**Calculated elastic constant C11, shear modulus and elastic constant C12 of crystals that contain niobium**

The table below holds 13 crystals that contain niobium. Its columns give the elastic constant C11, shear modulus and elastic constant C12. The values come from calculations with PET-MAD-S 1.6 in UPET.

| crystal | C11 (GPa) | shear modulus (GPa) | C12 (GPa) |
|---|---|---|---|
| Ta2NbRu4W (P4mm) | 340 | 47 | 118 |
| HfNbSiC (R3m) | 265 | 81 | 94 |
| NbSi2 (P6_222) | 341 | 146 | 46 |
| NbMo (CsCl type) | 270 | 61 | 91 |
| TaNb2AlW4 (P4/mmm) | 333 | 86 | 134 |
| Hf3TaNb2C6 (P-3m1) | 476 | 173 | 120 |
| Ta3NbC4 (I4/mmm) | 600 | 139 | 78 |
| Zr2Nb2CN (P4mm) | 270 | 84 | 117 |
| HfNbCN (P3m1) | 513 | 170 | 158 |
| Nb3CN2 (P-3m1) | 355 | 86 | 161 |
| NbVCO (P3m1) | 404 | 85 | 162 |
| NbPb2 (P6_222) | 149 | 48 | 45 |
| TaNbC2 (P321) | 423 | 144 | 206 |

Ta3NbC4 has the highest elastic constant C11 here, 600 GPa. NbPb2 has the lowest, 149 GPa. A higher shear modulus usually means a higher elastic constant C11 in this table. The link is a tendency, not an exact one. Compare HfNbSiC with Ta2NbRu4W. The shear modulus of HfNbSiC is higher, 81 GPa against 47 GPa. But the elastic constant C11 of HfNbSiC is lower, 265 GPa against 340 GPa. Split the table into two groups. The 8 crystals that contain carbon average 413 GPa in elastic constant C11. The rest average 287 GPa.